Distance to the site's neighbours, substitution energy and change in volume per atom in a set of point defects in crystals that contain selenium

The following table holds calculated values. It gives the distance to the site's neighbours, substitution energy and change in volume per atom for 11 point defects in crystals that contain selenium. The calculations used PBE+D3(BJ) in GPAW 26.7.0.

| crystal | crystal structure | defect | mean distance to neighbours (Å) | substitution energy (eV) | change in volume (%) |
|---|---|---|---|---|---|
| TaNbSe3S | P3m1 | Bi-doped, cell of 36 atoms | 3.04 | 1.51 | 0.32 |
| BiSe | P-3m1 | Cl-doped, cell of 36 atoms | 2.96 | −0.10 | 0.60 |
| TiSnSe4 | P-3m1 | Sb-doped, cell of 24 atoms | 2.74 | 1.57 | 2.63 |
| NbWSe2S2 | P-6m2 | Bi-doped, cell of 24 atoms | 2.67 | 4.31 | 5.61 |
| ZrHfTe3Se | P3m1 | As-doped, cell of 36 atoms | 2.63 | 0.81 | −0.74 |
| NbWTe2Se2 | P3m1 | Br-doped, cell of 36 atoms | 2.62 | 0.20 | −0.91 |
| NbWSe4 | P-6m2 | Ga-doped, cell of 24 atoms | 2.61 | 3.29 | 2.33 |
| GaInSeS | P3m1 | As-doped, cell of 32 atoms | 2.57 | 2.07 | −0.10 |
| GeSnSe3S | P3m1 | Ta-doped, −1.6% biaxial strain in the (0001) plane, cell of 24 atoms | 2.53 | −1.27 | −0.48 |
| VMoSeS3 | P3m1 | Ga-doped, cell of 24 atoms | 2.52 | 3.21 | 1.77 |
| Mo2SeS3 | R3m | Ga-doped, cell of 24 atoms | 2.46 | 4.44 | 1.11 |

As a rule, a higher substitution energy goes with a larger change in volume per atom in this table. Compare Ga-doped Mo2SeS3 with Sb-doped TiSnSe4. The substitution energy is higher for Ga-doped Mo2SeS3 (4.44 eV against 1.57 eV). The change in volume per atom is smaller for Ga-doped Mo2SeS3 (1.11 % against 2.63 %). This runs against the tendency. As-doped ZrHfTe3Se and Cl-doped BiSe form another exception. As-doped ZrHfTe3Se has the higher substitution energy, at 0.81 eV against −0.10 eV. Yet its change in volume per atom is smaller, at −0.74 % against 0.60 %. The change in volume per atom ranges from −0.91 % for Br-doped NbWTe2Se2 to 5.61 % for Bi-doped NbWSe2S2. Of the crystals in the table, 3 contain tungsten. For these, the change in volume per atom averages 2.34 %. For the rest, it averages 0.64 %. We consider neutral defects only. Each energy assumes that atoms are exchanged with the pure elements.